Computed density of states near the Fermi level, change in volume per atom and distance to the site's neighbours of point defects in crystals that contain magnesium

The calculations covered 8 point defects in crystals that contain magnesium. They were done in SIESTA 5.4.2 with PBE. The table records the density of states near the Fermi level, change in volume per atom and distance to the site's neighbours for each.

```
crystal   crystal structure                      defect  DOS within 0.4 eV of the Fermi level (states/eV per atom)  change in volume (%)  mean distance to neighbours (Å)
MgScGe2                Amm2                    14.3% Na                                                      0.464                 1.565                            2.996
BaMg4Si3             P4/mmm                    16.7% Ge                                                      0.173                 0.765                            2.534
MgNi2O4              I4_1/a                    12.5% Mn                                                      0.375                 0.583                            1.924
Y2MgGe2              P4/mbm                      25% Si                                                      0.321                -0.993                            2.496
MgZn2              P6_3/mmc                      25% Li                                                      0.267                -1.184                            3.047
Sr4LiMg                I422  Cu-doped, cell of 24 atoms                                                      0.976                -2.524                            3.503
LiMg2                 P-3m1  Ag-doped, cell of 24 atoms                                                      0.437                -2.665                            3.107
Mg                      hcp                    6.25% Ag                                                      0.387                -2.939                            3.106
```

The change in volume per atom was largest for MgScGe2 with 14.3% Na (1.565 %) and smallest for Mg with 6.25% Ag (-2.939 %). Distance to the site's neighbours and change in volume per atom tended to move in opposite directions. A larger distance to the site's neighbours usually came with a smaller change in volume per atom. MgScGe2 with 14.3% Na went against this. Its distance to the site's neighbours was larger than that of MgNi2O4 with 12.5% Mn (2.996 Å against 1.924 Å). Yet its change in volume per atom was larger: 1.565 % against 0.583 %.